Sheets that contain platinum and their ionisation energy and minimum direct gap

For 9 sheets that contain platinum we calculated the ionisation energy and minimum direct gap with LDA in SIESTA 5.4.2, and the table collects those values.

| crystal | form | ionisation energy (eV) | minimum direct gap (eV) |
|---|---|---|---|
| PtS2 | 2 layers | 5.7 | 1.0 |
| PtSe2 | parallel, Se over a deeper Se | 5.1 | 0.8 |
| PtSnSe2S2 | 3 layers | 5.6 | 0.9 |
| PtSn2S6 | single layer | 6.5 | 1.8 |
| PtO2 | single layer | 7.1 | 2.2 |
| PtSeS | single layer | 6.0 | 1.6 |
| PtSnS4 | 3 layers | 5.9 | 0.8 |
| ZrPtSnSe6 | single layer | 5.8 | 1.0 |
| PdPtS4 | single layer | 6.4 | 1.3 |

There's a tendency here. Where the minimum direct gap is larger, the ionisation energy is usually higher as well. If you compare PtS2 with PtSnS4, it goes against the trend. PtS2 has the larger minimum direct gap (1.0 eV against 0.8 eV), and still its ionisation energy (5.7 eV) is lower than that of PtSnS4 (5.9 eV).